None of the numbers in this table were measured. They are the ionisation energy, band gap, electron affinity and mean nearest-neighbour distance of 11 films with (11-20) faces that contain arsenic, computed with PBE in VASP 6.6.1.

| crystal | crystal structure | film | ionisation energy (eV) | band gap (eV) | electron affinity (eV) | mean nearest-neighbour distance (Å) |
|---|---|---|---|---|---|---|
| Ga2InSb2As(11-20) | P3m1 | 4.4 Å | 4.99 | 1.2 | 3.82 | 2.5847 |
| Ga2SbAs(11-20) | R3m | 6.4 Å | 4.78 | 0.2 | 4.62 | 2.5348 |
| K2Sn2SbAs(11-20) | P3m1 | 6.5 Å | 3.34 | 0.5 | 2.80 | 2.9456 |
| RbAsF6(11-20) | R-3 | 3.9 Å | 9.16 | 5.3 | 3.81 | 1.9206 |
| Al3As2P(11-20) | P3m1 | 4.0 Å | 5.76 | 2.0 | 3.71 | 2.3643 |
| AlGa2As2P(11-20) | P3m1 | 4.0 Å | 5.47 | 1.8 | 3.65 | 2.3717 |
| CaGa2As2(11-20) | R-3m | 8.1 Å | 3.73 | 0.2 | 3.48 | 2.5545 |
| B2SbAs(11-20) | R3m | 7.2 Å | 4.97 | 0.4 | 4.61 | 2.1017 |
| Al3In2As3P2(11-20) | R3m | 6.2 Å | 5.32 | 0.6 | 4.77 | 2.4512 |
| Al2In3Sb3As2(11-20) | R3m | 6.7 Å | 4.90 | 0.4 | 4.51 | 2.6592 |
| Ga5Sb3As2(11-20) | R3m | 4.3 Å | 4.97 | 1.1 | 3.86 | 2.5424 |

There is a general tendency in the table for a higher ionisation energy to go along with a smaller mean nearest-neighbour distance. Compare Ga2InSb2As(11-20) and Ga2SbAs(11-20): the ionisation energy is higher for Ga2InSb2As(11-20) (4.99 eV, against 4.78 eV), while the mean nearest-neighbour distance is larger (2.5847 Å, against 2.5348 Å). Of all the crystals in the table, K2Sn2SbAs(11-20) has the largest mean nearest-neighbour distance, at 2.9456 Å, and RbAsF6(11-20) has the smallest, at 1.9206 Å.